The net spin moments per atom shown in the table for 8 crystals of space group I4/mmm are not measured but computed, using LDA as implemented in GPAW. The column for mean atomic mass stands apart from the rest, because it is determined by the formula rather than obtained from the calculations.

\begin{tabular}{lrr}
\hline
crystal & mean atomic mass (u) & net moment per atom (μB) \\
\hline
Sr2MnO4 & 42.0 & 0.0 \\
Zr2VN3 & 45.9 & 0.0 \\
CeCu2Ge2 & 82.5 & 0.1 \\
Sr4Cr2WMoO12 & 46.3 & 0.2 \\
Ba4Cr2WMoO12 & 56.3 & 0.2 \\
Cr2WMoPb4O12 & 70.2 & 0.2 \\
MnSi2 & 37.0 & 0.3 \\
MnGaNi2 & 60.5 & 0.9 \\
\hline
\end{tabular}

A mean net spin moment per atom of 0.4 μB is found for the 3 crystals that contain manganese, against 0.1 μB for all the rest. Knowing the mean atomic mass of a crystal in this table tells us little about its net spin moment per atom, since the two are not related in any evident way.